**Computed values of change in volume per atom and distance to the site's neighbours for point defects in crystals that contain molybdenum**

The table below contains 16 point defects in crystals that contain molybdenum, together with their change in volume per atom and distance to the site's neighbours as calculated in UPET with PET-OMAD-S.

```
crystal,crystal structure,defect,change in volume (%),mean distance to neighbours (Å)
TaWMoP3,Cm,5.56% C,-1.43,2.3426
MoSi7C8,R3m,12.5% N,-0.79,1.9040
Ta3WMo3,R3m,"Ti-doped, −2.25% biaxial strain in the (0001) plane, cell of 28 atoms",-0.31,2.9213
WMoSi3Ge,P4mm,"Al-doped, cell of 24 atoms",-0.04,2.6547
CuIrMo6,P4/mmm,4.17% W,0.01,2.7674
Mo5Ge3,I4/mcm,8.33% As,0.07,2.6328
Mo5Si3,I4/mcm,"Al-doped, cell of 48 atoms",0.35,2.5769
W3Mo,I4/mmm,"25% Nb, +1% biaxial strain in the (001) plane",0.51,2.7531
WMoN2,Pmn2_1,6.25% O,0.51,2.2380
W3Mo5,Pmmm,16.7% Nb,0.62,2.7334
MoAs2,C2/m,8.33% Ta,0.62,2.7993
MoSi5C6,Cm,"B-doped, cell of 36 atoms",0.73,2.0389
Ti4V3MoN4,Pmm2,12.5% S,4.40,2.1986
TaMoCN,P-6m2,"Cl-doped, cell of 32 atoms",4.85,2.6378
MoH,P4_2/mmc,12.5% F,5.62,2.0396
TiMo3N4,P-6m2,25% S,10.24,2.4082
```

There is no clear tendency linking the distance to the site's neighbours to the change in volume per atom here.